Listed here are 9 crystals that contain phosphorus together with their effective electron mass, effective hole mass and volume per atom, each obtained from a PBE calculation in VASP.

\begin{tabular}{lrrr}
\hline
crystal & electron mass (mₑ) & hole mass (mₑ) & volume per atom (Å³) \\
\hline
YAl3P4 (Cm) & 0.599 & 1.09 & 23.28 \\
Sn2Pb4P2O13 (Imm2) & 0.257 & 0.91 & 12.81 \\
Al3InAs2P2 (P1) & 0.363 & 0.26 & 23.44 \\
Zn3P2 (P4\_2/nmc) & 0.146 & 0.19 & 18.84 \\
AlGaInAsP2 (Pmm2) & 0.091 & 0.19 & 23.50 \\
Al2Ga4As3P3 (P-4m2) & 0.095 & 0.18 & 22.21 \\
Al3GaSbAs2P (Cm) & 0.112 & 0.18 & 24.41 \\
Al2Ga4Sb2AsP3 (Cm) & 0.066 & 0.14 & 24.10 \\
Al2In2SbAsP2 (Pmm2) & 0.075 & 0.13 & 26.34 \\
\hline
\end{tabular}

The effective hole mass and the volume per atom largely move against each other, and a smaller volume per atom is found mostly among the crystals whose effective hole mass is larger. Among the crystals that break the pattern are YAl3P4 and Zn3P2, where a larger effective hole mass for YAl3P4 (1.09 mₑ against 0.19 mₑ) goes with a larger volume per atom (23.28 Å³ against 18.84 Å³). Of the crystals in the table, Al2In2SbAsP2 has the largest volume per atom, at 26.34 Å³, and Sn2Pb4P2O13 has the smallest, at 12.81 Å³. Averaged over the 6 crystals that contain arsenic, the volume per atom is 24.00 Å³, against 18.31 Å³ for the rest.